# Computed work function, density of states near the Fermi level and surface energy of films with (001) faces

The table below lists work function, density of states near the Fermi level and surface energy for 9 films with (001) faces, all calculated with LDA in GPAW.

| crystal | crystal structure | film | work function (eV) | DOS within 0.2 eV of the Fermi level (states/eV per atom) | surface energy (J/m²) |
|---|---|---|---|---|---|
| Ta2VC3(001) | Immm | 13.7 Å | 4.3 | 0.6 | 4.028 |
| CoB(001) | Pnma | 7.7 Å | 5.4 | 0.7 | 3.816 |
| RhRu2(001) | C2/c | 4.2 Å | 5.4 | 1.4 | 2.900 |
| TiSi(001) | Pnma | 4.9 Å | 4.5 | 1.2 | 2.765 |
| Ti2N(001) | I4_1/amd | 8.7 Å | 3.8 | 0.5 | 2.298 |
| VO2(001) | P4_2/mnm | 4.1 Å | 4.9 | 0.6 | 1.874 |
| TiN(001) | rock salt | 4.2 Å | 3.1 | 0.5 | 1.771 |
| Al(001) | fcc | 10.0 Å | 4.4 | 0.5 | 1.136 |
| SeS(001) | P4/mmm | 8.2 Å | 5.4 | 0.5 | 0.314 |

Of all entries, Ta2VC3(001) has the highest surface energy, at 4.028 J/m², and SeS(001) the lowest, at 0.314 J/m². If you compare crystals two at a time, the one with the higher density of states near the Fermi level mostly also has the higher surface energy. Look at TiSi(001) and Ta2VC3(001) to see that the rule is not strict: TiSi(001) has a higher density of states near the Fermi level (1.2 states/eV per atom against 0.6 states/eV per atom), but a lower surface energy (2.765 J/m² against 4.028 J/m²).